# Calculated mean nearest-neighbour distance, energy above the bulk, band gap and layer spacing of sheets that contain molybdenum

Using GPAW 26.7.0 with PBE+D3(BJ), the mean nearest-neighbour distance, energy above the bulk, band gap and layer spacing were computed for 8 sheets that contain molybdenum. The table below summarises the results.

| crystal | mean nearest-neighbour distance (Å) | energy above the bulk (J/m²) | band gap (eV) | layer spacing (Å) |
|---|---|---|---|---|
| WMo3Te7Se | 2.7027 | 0.59 | 0.000 | 13.262 |
| MoAsBr | 2.5770 | 0.91 | 0.000 | 6.575 |
| W3MoTe7S | 2.6783 | 0.58 | 0.000 | 13.411 |
| Nb2WMoS8 | 2.4184 | 0.62 | 0.000 | 5.896 |
| Mo2TeSe3 | 2.5581 | 0.59 | 0.922 | 6.532 |
| Mo4Se7S | 2.4837 | 0.57 | 1.096 | 6.325 |
| WMo3Se7S | 2.4956 | 0.58 | 1.129 | 6.336 |
| WMo3S8 | 2.4015 | 0.55 | 1.201 | 6.035 |

On the whole, where the band gap was larger, the energy above the bulk was lower. This tendency did not hold for Mo2TeSe3 and W3MoTe7S. Although Mo2TeSe3 had the larger band gap (0.922 eV against 0.000 eV), its energy above the bulk of 0.59 J/m² was higher than the 0.58 J/m² of W3MoTe7S.